Calculated ionisation energy and electron affinity are tabulated for 7 single layers that contain selenium. Calculations were done with TPSS in VASP. The crystal structures had been relaxed with a different method, PBE, before these calculations.

| crystal | ionisation energy (eV) | electron affinity (eV) |
|---|---|---|
| SbAsTe2Se | 4.7 | 4.3 |
| InSbTe2Se | 5.1 | 4.9 |
| BiSbTe2Se | 5.3 | 4.5 |
| HfSe2 | 5.7 | 5.0 |
| ZrHfSe4 | 5.7 | 5.1 |
| Hf2Se3S | 5.8 | 5.1 |
| Ga2SeS | 6.1 | 3.9 |

Averaged over the 3 crystals that contain hafnium, the electron affinity is 5.1 eV. Over the remaining crystals it is 4.4 eV. No clear relation between the ionisation energy and the electron affinity is seen in this table.